For 10 crystals that contain sulfur, the band gaps were calculated with PBE+D3 in Quantum ESPRESSO and are given in the table. All crystal structures had previously been relaxed using PBE+D3(BJ). The mean atomic mass column is derived from the formula, not from the calculations.

```
crystal    structure  band gap (eV)  mean atomic mass (u)
Al4Se3S        P-6m2          1.142                  47.1
Al4TeSe2S       P3m1          0.611                  53.2
InS         P6_3/mmc          0.782                  73.4
Bi2TeSeS         R3m          0.233                 131.3
SnS2       CdI2 type          1.210                  60.9
Ga2SeS           R3m          1.026                  62.6
InTlS3           R3m          0.000                  83.1
InS            P-6m2          0.735                  73.4
Ga4Se3S        P-6m2          0.769                  68.5
SO2           Pmc2_1          4.067                  21.4
```

Of all entries, SO2 has the largest band gap (4.067 eV) and InTlS3 the smallest band gap (0.000 eV). A higher mean atomic mass mostly goes with a smaller band gap in this table. InS (P6_3/mmc) has a higher mean atomic mass than Al4TeSe2S, 73.4 u against 53.2 u. Its band gap is nevertheless larger, 0.782 eV against 0.611 eV.

Calculations with PBE+D3 usually underestimate band gaps relative to measured values.